# Computed surface energy and mean nearest-neighbour distance for films with (100) faces

The surface energy and mean nearest-neighbour distance of 9 films with (100) faces were computed with MACE-MPA-0. MACE was used for all runs, and the table shows the results.

| crystal | crystal structure | film | surface energy (J/m²) | mean nearest-neighbour distance (Å) |
|---|---|---|---|---|
| La2NiS4(100) | I4/mmm | 11.7 Å | 0.38 | 2.5391 |
| SiGeO4(100) | P2_1 | 4.4 Å | 0.46 | 1.6617 |
| TiO2(100) | rutile | 6.9 Å | 0.66 | 1.8887 |
| BaAl4(100) | I4/mmm | 13.6 Å | 0.73 | 2.8523 |
| Mn2AlSb(100) | P2_1 | 9.9 Å | 0.81 | 2.5702 |
| ScInO3(100) | C2/m | 5.7 Å | 0.84 | 2.0800 |
| ZrO2(100) | Pca2_1 | 7.9 Å | 0.92 | 2.0130 |
| NiSi(100) | Pnma | 10.2 Å | 2.04 | 2.2899 |
| YSc4N5(100) | C2/m | 13.9 Å | 2.56 | 2.1600 |

Of all crystals in the table, YSc4N5(100) has the highest surface energy and La2NiS4(100) the lowest. In this table, the mean nearest-neighbour distance and the surface energy show no clear relation.